### Calculated work function and density of states near the Fermi level for films with (001) faces

For 6 films with (001) faces, the table gives the work function and density of states near the Fermi level as calculated in Quantum ESPRESSO at the revPBE level. Before the calculations, each structure was relaxed using PBEsol.

```
crystal         crystal structure                     film  work function (eV)  DOS within 0.2 eV of the Fermi level (states/eV per atom)
Au5Pd3Pt2(001)                  –  12 Å, Pt at the surface               5.371                                                       0.84
Y(001)                        fcc                    7.5 Å               2.836                                                       2.37
ReMo2(001)                   Fmmm                   19.9 Å               4.600                                                       1.00
Ni(001)                       fcc                   10.4 Å               4.782                                                       1.63
VC(001)                 rock salt                    6.2 Å               3.890                                                       0.58
TiSi2(001)                   Cmcm                    8.9 Å               4.369                                                       0.34
```

The density of states near the Fermi level ranges from 0.34 states/eV per atom for TiSi2(001) to 2.37 states/eV per atom for Y(001). No clear trend links the density of states near the Fermi level to the work function across these crystals.